Calculated density and volume per atom of elemental crystals

We have now completed revPBE+D3(BJ) calculations in the unnamed plane-wave code for 9 elemental crystals, and the table below gives the resulting density and volume per atom for each of them.

```
crystal,structure,density (g/cm³),volume per atom (Å³)
Cu,I4/mmm,9.6,11.0
Ni,bcc,9.3,10.5
Ge,diamond,5.3,22.9
Si,Im-3m,1.9,24.7
Ge,P6/mmm,6.6,18.2
Ge,Cmcm,6.6,18.1
Se,bcc,6.9,19.0
I,Fmmm,5.8,36.1
Sn,diamond,5.6,35.2
```

Among these crystals, Cu has the highest density, at 9.6 g/cm³, while Si has the lowest, at 1.9 g/cm³. As the density becomes higher, the volume per atom generally becomes smaller, though a few crystals may depart from this pattern. This tendency does not hold everywhere. I has a higher density than Ge (diamond) (5.8 g/cm³ against 5.3 g/cm³), yet its volume per atom of 36.1 Å³ is larger than the 22.9 Å³ of Ge (diamond). The comparison between I and Ge (diamond) is decided by atomic mass. The atoms of I occupy more volume, but with a mean mass of 127 u against 73 u they are heavy enough that I ends up the denser crystal, since density is the mean atomic mass divided by the volume per atom.